Consider 8 point defects in crystals that contain tantalum. For each of them, defect formation energy and maximum shift of a host atom were calculated with PET-OMat-S, using UPET 0.3.1, and the results are collected in the table.

```
crystal       crystal structure                                                   defect  defect formation energy (eV)  max. shift of a host atom (Å)
TiTaCN                   P4/mmm                        C-on-N antisite, cell of 32 atoms                         0.827                           0.05
TaVC2                    P4/mmm                              V vacancy, cell of 31 atoms                         3.397                           0.06
TaWMo2P4                   Amm2               Mo vacancy (site 2 of 2), cell of 23 atoms                         2.330                           0.07
Ta2NbC3                   P-3m1                             Nb vacancy, cell of 23 atoms                         3.755                           0.09
TaNbPdS6                      –  Pd-on-S antisite (site 1 of 6), sheet, cell of 27 atoms                         1.918                           0.10
Ti2TaAl11Ni2               P4mm      Ti-on-Ni antisite (next to 12 Al), cell of 32 atoms                         0.265                           0.12
TaCoSb             half-Heusler                             Ta vacancy, cell of 23 atoms                        -3.369                           0.15
LaLuTa2O8                    C2        La-on-Ta antisite (site 1 of 2), cell of 24 atoms                         4.379                           0.52
```

Within this table, defect formation energy and maximum shift of a host atom show no clear relation. Reading down the column, the La-on-Ta antisite in LaLuTa2O8 has the highest defect formation energy, 4.379 eV, and the Ta vacancy in TaCoSb the lowest, -3.369 eV.

For these neutral defects, the energies correspond to exchanging atoms with the pure elements.